**Overview of volume per atom and density in crystals that contain tellurium**

The table lists the volume per atom and density of 13 crystals that contain tellurium, calculated with PBE in GPAW.

```
crystal        structure  volume per atom (Å³)  density (g/cm³)
KTeSeO6             Imma                14.395            4.379
Re3MoTe4S4           R3m                22.021            8.126
Zn5HgTeS5           P3m1                22.485            5.018
RuTe2               Pnnm                23.236            8.487
ReTe2               Pa-3                23.312           10.481
NbMoTe3           P2_1/m                23.960            7.923
Ge4Te2SeS           Pmm2                25.000            5.453
CuAgAs2Te2        Pmn2_1                27.581            5.784
ZnPb2Te2Se          I4mm                29.996            7.510
TaAg3Te2S2          Cmm2                30.996            5.517
CdHg3Te2S2          Cmm2                31.441            6.823
Na2Te       antifluorite                32.747            2.934
GeBi2Te4           I-4m2                34.029            6.978
```

In this table, density and volume per atom show no clear relation. The density of a crystal is its mean atomic mass divided by its volume per atom, converted from u/Å³ to g/cm³ by a factor of 1.6605. The volume per atom ranges from 14.395 Å³ for KTeSeO6 to 34.029 Å³ for GeBi2Te4.